Calculated band gap, electron affinity and ionisation energy of films with (100) faces that contain germanium

For 9 films with (100) faces that contain germanium, the band gap, electron affinity and ionisation energy were calculated with PBEsol. The calculations were run in Quantum ESPRESSO 7.5, and the results are collected in the table below.

| crystal | crystal structure | film | band gap (eV) | electron affinity (eV) | ionisation energy (eV) |
|---|---|---|---|---|---|
| Si3Ge(100) | Pmn2_1 | 5.8 Å, H-capped | 1.391 | 3.4 | 4.749 |
| Si3GeSn2(100) | I-4m2 | 8.3 Å, H-capped | 0.827 | 3.6 | 4.475 |
| SiGe4(100) | C2/m | 17.2 Å, H-capped | 0.630 | 3.8 | 4.422 |
| GeTe(100) | – | 12 Å, Ge at the surface | 0.401 | 3.8 | 4.219 |
| Si5Ge4C(100) | Imm2 | 3.7 Å | 0.694 | 4.4 | 5.074 |
| Si2GeC(100) | Pmn2_1 | 6.6 Å | 0.519 | 4.5 | 4.995 |
| Ag2GeS3(100) | Cmc2_1 | 17.5 Å | 0.870 | 4.7 | 5.585 |
| Si3GeC2(100) | Imm2 | 9.4 Å | 0.509 | 4.8 | 5.315 |
| ZnTl2GeSe4(100) | I-42m | 11.9 Å | 0.588 | 5.0 | 5.542 |

- The electron affinity ranges from 3.4 eV for Si3Ge(100) to 5.0 eV for ZnTl2GeSe4(100).
- Crystals with a larger electron affinity tend to have a higher ionisation energy as well.
- GeTe(100) and Si3Ge(100) run against this tendency. GeTe(100) has the larger electron affinity (3.8 eV against 3.4 eV), yet its ionisation energy is lower (4.219 eV against 4.749 eV).
- Averaged over the 3 crystals that contain carbon, the electron affinity is 4.6 eV. The remaining crystals average 4.0 eV.